Point defects in crystals that contain chromium: calculated density of states near the Fermi level and distance to the site's neighbours

The table below lists the density of states near the Fermi level and distance to the site's neighbours of 13 point defects in crystals that contain chromium, all of which were calculated with PBE in VASP.

<table>
<tr><th>crystal</th><th>crystal structure</th><th>defect</th><th>DOS within 0.4 eV of the Fermi level (states/eV per atom)</th><th>mean distance to neighbours (Å)</th></tr>
<tr><td>TaCr2</td><td>cubic Laves</td><td>25% Ti</td><td>0.836</td><td>2.89</td></tr>
<tr><td>CrSb2</td><td>I4/mcm</td><td>Sn-doped, cell of 24 atoms</td><td>0.694</td><td>2.89</td></tr>
<tr><td>Cr3P</td><td>I-4</td><td>8.33% Co</td><td>1.026</td><td>2.65</td></tr>
<tr><td>Cr3Si</td><td>Pm-3n</td><td>25% Ga</td><td>0.710</td><td>2.56</td></tr>
<tr><td>LiCrRu2</td><td>Heusler</td><td>Ni-doped, cell of 32 atoms</td><td>0.777</td><td>2.51</td></tr>
<tr><td>LaCrGe3</td><td>P6_3/mmc</td><td>25% Mn</td><td>0.448</td><td>2.49</td></tr>
<tr><td>Cr</td><td>bcc</td><td>Fe-doped, cell of 32 atoms</td><td>0.834</td><td>2.48</td></tr>
<tr><td>TiCrC2</td><td>R-3m</td><td>P-doped, cell of 28 atoms</td><td>0.544</td><td>2.35</td></tr>
<tr><td>NbCrN</td><td>P4/nmm</td><td>25% Cu, −1.2% biaxial strain in the (001) plane</td><td>0.476</td><td>2.22</td></tr>
<tr><td>Ti2CrN3</td><td>P-3m1</td><td>25% W</td><td>0.463</td><td>2.18</td></tr>
<tr><td>Ti3Cr2N5</td><td>R-3m</td><td>20% C</td><td>0.434</td><td>2.13</td></tr>
<tr><td>CrH2</td><td>fluorite</td><td>Zr-doped, cell of 24 atoms</td><td>0.550</td><td>2.01</td></tr>
<tr><td>CrMoB4</td><td>R-3m</td><td>12.5% P</td><td>0.476</td><td>1.93</td></tr>
</table>

Among these crystals, Cr3P with 8.33% Co has the highest density of states near the Fermi level, at 1.026 states/eV per atom, while Ti3Cr2N5 with 20% C has the lowest, at 0.434 states/eV per atom. There is a general tendency for the density of states near the Fermi level to be higher where the distance to the site's neighbours is larger, even if not every crystal follows it. Against this trend, LaCrGe3 with 25% Mn combines a larger distance to the site's neighbours than Zr-doped CrH2 (2.49 Å versus 2.01 Å) with a density of states near the Fermi level that is lower (0.448 states/eV per atom versus 0.550 states/eV per atom). The mean density of states near the Fermi level of the 3 crystals that contain nitrogen is 0.458 states/eV per atom. The crystals that remain have a mean density of states near the Fermi level of 0.690 states/eV per atom.